**Calculated volume per atom and band gap of crystals of space group P3m1**

To get a feel for how such data can be read, we start from a table of 12 crystals of space group P3m1. Their volume per atom and band gap were calculated with r2SCAN in VASP. The mean atomic mass in the table is not a result of the calculations. It follows directly from the chemical formula.

| crystal | volume per atom (Å³) | band gap (eV) | mean atomic mass (u) |
|---|---|---|---|
| BeSnSb2 | 28.36 | 0.0 | 92.81 |
| Ga4SbP3 | 22.26 | 0.0 | 61.70 |
| ZnGeSb2 | 28.68 | 0.0 | 95.38 |
| TlAgS2 | 25.93 | 0.0 | 94.09 |
| SiSn2 | 29.88 | 0.0 | 88.50 |
| Ga2BAs3 | 19.71 | 0.3 | 62.50 |
| Mg3BiSb | 27.02 | 0.5 | 80.73 |
| Ga4AsP3 | 20.85 | 1.4 | 55.84 |
| MgZn7O8 | 11.86 | 1.5 | 38.12 |
| Al2GaP3 | 20.41 | 1.9 | 36.10 |
| Y3AlN4 | 16.21 | 2.0 | 43.72 |
| GaAlN2 | 10.92 | 3.4 | 31.18 |

If we separate the crystals that contain aluminium from the others, we find a mean band gap of 2.4 eV for these 3 and 0.4 eV for the remaining ones. As a rule of thumb for this table, a higher mean atomic mass mostly comes with a smaller band gap, even if not every pair of crystals follows it. An exception can be found in Mg3BiSb and Ga4SbP3. With 80.73 u, Mg3BiSb has a higher mean atomic mass than Ga4SbP3 with 61.70 u, yet its band gap (0.5 eV) is larger than the band gap of Ga4SbP3 (0.0 eV).